We calculated volume per atom, maximum zone-centre phonon frequency without LO shift and density for 6 crystals of space group R-3m that contain rhodium with PBEsol, using the unnamed plane-wave code, and put the results in the table below.

| crystal | volume per atom (Å³) | max. phonon at Γ, no LO shift (cm⁻¹) | density (g/cm³) |
|---|---|---|---|
| Hf2Al3Rh | 16.4 | 478 | 9.11 |
| Zr2AlRh4Sb | 16.2 | 337 | 9.51 |
| Ti3Co4Rh | 12.3 | 337 | 8.15 |
| PtRh | 14.3 | 232 | 17.33 |
| RhRu | 13.4 | 216 | 12.62 |
| RhMo | 14.4 | 185 | 11.50 |

Crystals with a higher maximum zone-centre phonon frequency without LO shift mostly have a lower density. One exception is PtRh against RhMo: PtRh has the higher maximum zone-centre phonon frequency without LO shift (232 cm⁻¹ versus 185 cm⁻¹), but its density is higher, 17.33 g/cm³ versus 11.50 g/cm³. Hf2Al3Rh has the highest maximum zone-centre phonon frequency without LO shift here, 478 cm⁻¹. At the other end is RhMo, with 185 cm⁻¹.